**A survey of band gaps in crystals of space group P4/nmm**

Using FLEUR MaX-R8.1 with WC, the band gaps were calculated for 10 crystals of space group P4/nmm, and the results are gathered in the table. The structures used here come from a prior relaxation with PBEsol. Note on the columns: the mean atomic mass is derived from the formula, not from the calculations.

| crystal | band gap (eV) | mean atomic mass (u) |
|---|---|---|
| ZrGeTe | 0.0 | 97.15 |
| Li4Ag2BiSb | 0.0 | 71.78 |
| KZnBi | 0.0 | 104.49 |
| FeNi | 0.0 | 57.27 |
| Fe2As | 0.0 | 62.20 |
| CsKS | 2.4 | 68.02 |
| PbBrF | 2.5 | 102.03 |
| BaIF | 3.8 | 94.41 |
| BaBrF | 4.7 | 78.74 |
| BaClF | 5.2 | 63.93 |

The mean atomic mass does not follow the band gap in any clear way across this set. The mean band gap is 4.6 eV among the 3 crystals that contain barium and 0.7 eV among the rest. For the series BaClF 5.2 eV, BaBrF 4.7 eV, BaIF 3.8 eV, where only one element changes down a group, the band gap goes down at every step.